The table below lists the band gap, electron affinity and ionisation energy of 8 films that contain arsenic, as calculated with PBEsol+D3(BJ) in VASP. Prior to these calculations, all structures were relaxed with r2SCAN.

```
crystal          crystal structure    film  band gap (eV)  electron affinity (eV)  ionisation energy (eV)
Al2GaAs3(11-20)               P3m1   4.0 Å           1.81                   3.742                     5.6
CaBe2As2(11-20)              P-3m1   7.7 Å           1.34                   2.780                     4.1
Al4GaAs5(010)                   Cm   8.0 Å           1.10                   4.217                     5.3
AlGa4As5(010)                   Cm   8.1 Å           1.00                   4.069                     5.1
AlGa2Sb2As(100)               Imm2   8.6 Å           0.47                   4.217                     4.7
CdSnAs2(110)                 I-42d   6.5 Å           0.36                   4.663                     5.0
BeSnAs2(110)                 I-42d  11.9 Å           0.32                   4.590                     4.9
Ga2InSbAs2(100)               Imm2   6.3 Å           0.20                   4.598                     4.8
```

In general, the electron affinity decreases as the band gap increases, although the correspondence is not strict. One departure concerns Al2GaAs3(11-20) and CaBe2As2(11-20). With a band gap of 1.81 eV, Al2GaAs3(11-20) exceeds CaBe2As2(11-20) (1.34 eV), while its electron affinity, at 3.742 eV, is larger than that of CaBe2As2(11-20), at 2.780 eV. At the extremes of the table are Al2GaAs3(11-20), whose band gap of 1.81 eV is the largest band gap listed, and Ga2InSbAs2(100), whose band gap of 0.20 eV is the smallest band gap. The 4 crystals that contain aluminium have a mean band gap of 1.09 eV, compared with 0.56 eV for the remainder.